## Crystals of space group P6_3/mmc: computed densities of states near the Fermi level

Below are the densities of states near the Fermi level of 12 crystals of space group P6_3/mmc. These were computed, not measured. We used LDA as run in SIESTA 5.4.2. A prior relaxation with PBEsol supplied the crystal structures. The mean atomic mass came from the formula alone, not from the calculations.

```
crystal,mean atomic mass (u),DOS within 0.2 eV of the Fermi level (states/eV per atom)
MoAs,85,0.495
MoC,54,0.347
InCuAu,125,0.194
InAgAu,140,0.228
Sb2CS,72,0.246
HfTi2C2,60,0.427
Au2Si,141,0.265
Zr2CS,57,0.193
TaV2C2,61,0.761
Ru3W,122,1.007
Ni2Ge,63,0.601
Pt2Ge,154,0.543
```

The density of states near the Fermi level was highest for Ru3W (1.007 states/eV per atom) and lowest for Zr2CS (0.193 states/eV per atom). Knowing the density of states near the Fermi level did not help to predict the mean atomic mass here. The two were not clearly related. By density of states near the Fermi level, InCuAu and Zr2CS were almost twins, with 0.194 states/eV per atom and 0.193 states/eV per atom. By mean atomic mass they were not, with 125 u and 57 u. Among the crystals that contain gold, 3 in all, the density of states near the Fermi level averaged 0.229 states/eV per atom. The remaining crystals averaged 0.513 states/eV per atom.